**Table of density, volume per atom, band gap and formation energy: crystals that contain selenium**

The table below gives the density, volume per atom, band gap and formation energy of 7 crystals that contain selenium. All values were calculated with LDA in VASP.

```
crystal,structure,density (g/cm³),volume per atom (Å³),band gap (eV),formation energy (eV/atom)
CdPt2Se3,P-3m1,10.237,19.99,0.000,-0.420
SrWSeO2,P4/mmm,7.831,16.22,0.000,-1.902
Ge2Sb2Se2S3,Cm,5.178,22.91,0.000,-0.271
InSb3Te5Se,Pm,6.735,29.52,0.000,-0.177
Hg6Te3SeS2,Cm,8.100,29.55,0.000,-0.160
TaNbW2Se8,P-6m2,8.715,20.22,0.000,-0.721
SrTaSeO2,P4/mmm,7.569,16.65,0.000,-2.380
```

The largest volume per atom in the table belongs to Hg6Te3SeS2, at 29.55 Å³. The smallest belongs to SrWSeO2, at 16.22 Å³. On the whole, a higher formation energy goes together with a larger volume per atom in this table. One exception is CdPt2Se3. Its formation energy is higher than that of TaNbW2Se8 (−0.420 eV/atom against −0.721 eV/atom), and still its volume per atom, at 19.99 Å³, is smaller than that of TaNbW2Se8, at 20.22 Å³. With LDA, the calculated volumes usually come out slightly below the measured values, and the densities correspondingly slightly above.